Mean nearest-neighbour distance, density of states near the Fermi level and formation energy for a set of crystals of space group I4mm that contain silicon

Below are 12 crystals of space group I4mm that contain silicon with their mean nearest-neighbour distance, density of states near the Fermi level and formation energy. The values come from PBE calculations run in VASP 6.6.1. The mean atomic mass is given for reference. It is derived from the formula, not computed. These are calculated crystals, and the calculations do not show that all of them can be made. Some have never existed outside of paper.

```
crystal    mean atomic mass (u)  mean nearest-neighbour distance (Å)  DOS within 0.2 eV of the Fermi level (states/eV per atom)  formation energy (eV/atom)
LaNi2SiPb                  98.3                                 2.54                                                       0.80                      -0.483
NiRuSi3                    48.8                                 2.38                                                       0.62                      -0.248
LaNi2SiBi                  98.7                                 2.54                                                       0.60                      -0.568
LuCo2SiGe                  78.7                                 2.42                                                       0.57                      -0.701
TiCoRuSi6                  41.8                                 2.41                                                       0.44                      -0.349
VSiGe                      50.6                                 2.60                                                       0.43                      -0.239
CoPtRuSi6                  58.2                                 2.38                                                       0.40                      -0.400
CaIrSi3                    63.3                                 2.52                                                       0.38                      -0.626
CoNiMoSi6                  42.5                                 2.34                                                       0.34                      -0.292
ScIrSi3                    64.3                                 2.46                                                       0.32                      -0.623
SrCdSi3                    56.9                                 2.71                                                       0.32                      -0.085
NbWMoSi6                   60.1                                 2.63                                                       0.22                      -0.431
```

Where the formation energy is higher, the mean atomic mass is mostly lower. Compare SrCdSi3 with TiCoRuSi6. With -0.085 eV/atom against -0.349 eV/atom, SrCdSi3 has the higher formation energy. Its mean atomic mass, however, is higher, at 56.9 u against 41.8 u.

LaNi2SiPb and CaIrSi3 also go against the tendency. LaNi2SiPb has the higher formation energy (-0.483 eV/atom against -0.626 eV/atom), yet its mean atomic mass is higher than that of CaIrSi3: 98.3 u against 63.3 u. The formation energy is highest for SrCdSi3, at -0.085 eV/atom, and lowest for LuCo2SiGe, at -0.701 eV/atom.